## Calculated density, effective electron mass and band gap for crystals that contain tin

For 9 crystals that contain tin, the density, effective electron mass and band gap given here come from PBE calculations run in VASP 6.6.1. Measured volumes are usually slightly smaller than those from PBE, so the calculated densities come out slightly low.

```
crystal	density (g/cm³)	electron mass (mₑ)	band gap (eV)
MgZnSn4O10 (Amm2)	5.5	0.23	1.24
HfGe2SnO8 (I-4m2)	6.6	0.29	2.11
SnSiO4 (C222_1)	3.3	0.58	2.94
MgCdSn2O4 (Pm)	5.2	0.49	0.69
Si2Sn2SO7 (Cm)	4.5	0.32	0.80
CaSn2PbO6 (I-42m)	7.1	0.39	1.43
SrSc2SnO6 (R3)	4.9	0.54	3.09
CaTiSnPbO6 (I-4)	6.7	0.60	2.47
Si3SnO8 (Fmm2)	2.3	0.83	3.33
```

In general, the band gap is larger where the effective electron mass is larger. MgCdSn2O4 and HfGe2SnO8 go against this tendency: MgCdSn2O4 has the larger effective electron mass (0.49 mₑ against 0.29 mₑ), yet its band gap is smaller (0.69 eV against 2.11 eV). Si3SnO8 has the largest effective electron mass in the table (0.83 mₑ), and MgZnSn4O10 has the smallest effective electron mass (0.23 mₑ).